Net spin moments per atom calculated for crystals of three elements

Listed below are the net spin moments per atom of 12 crystals of three elements. The values were calculated with GPAW 26.7.0 at the MS2 level. The crystal structures were not relaxed in these calculations but taken from a prior relaxation with PBE+D3(BJ). The mean atomic mass is not a calculated result but follows directly from the chemical formula.

| crystal | structure | mean atomic mass (u) | net moment per atom (μB) |
|---|---|---|---|
| MoPF | P-6m2 | 48.64 | 0.00 |
| MoAsF | P-6m2 | 63.29 | 0.00 |
| ReWSe4 | P-6m2 | 114.32 | 0.02 |
| ReTeSe | P-6m2 | 130.93 | 0.07 |
| MoSbF | P-6m2 | 78.90 | 0.08 |
| VWS4 | P-6m2 | 60.50 | 0.15 |
| VMoS4 | P-6m2 | 45.86 | 0.15 |
| NbVS4 | P-6m2 | 45.35 | 0.18 |
| TaVTe4 | P2/m | 123.72 | 0.27 |
| VAsCl | P3m1 | 53.77 | 0.30 |
| VAsBr | P3m1 | 68.59 | 0.34 |
| NiICl | R3m | 73.68 | 0.67 |

For the 3 crystals that contain fluorine, the net spin moment per atom averages 0.03 μB, against 0.24 μB for all other entries. A clear connection between net spin moment per atom and mean atomic mass cannot be established from these data.